For 11 crystals of space group P4/mmm, the volume per atom, density and formation energy were calculated with PBEsol using VASP 6.6.1, and the results are collected in the table below.

| crystal | volume per atom (Å³) | density (g/cm³) | formation energy (eV/atom) |
|---|---|---|---|
| CsNaPb2Br6 | 40.2 | 4.33 | -1.24 |
| Al3Rh | 14.9 | 5.11 | -0.50 |
| YTaGe2O6 | 13.9 | 6.09 | -1.89 |
| Ti2SnPbSe6 | 23.9 | 6.23 | -0.54 |
| CoNiSi2 | 10.7 | 6.77 | -0.47 |
| Sr2SnPbO6 | 14.3 | 6.94 | -1.99 |
| ScSn2BiO6 | 14.0 | 6.97 | -1.53 |
| Ba3HfPb2O9 | 15.2 | 8.39 | -2.36 |
| ZrTaNb2N4 | 10.8 | 9.88 | -1.36 |
| SrHfBi6 | 29.2 | 10.80 | -0.19 |
| InAu2Sb | 20.8 | 12.59 | 0.02 |

In this table there is no clear relation between the density and the formation energy. At the top of the range for density is InAu2Sb, with 12.59 g/cm³. At the bottom is CsNaPb2Br6, with 4.33 g/cm³.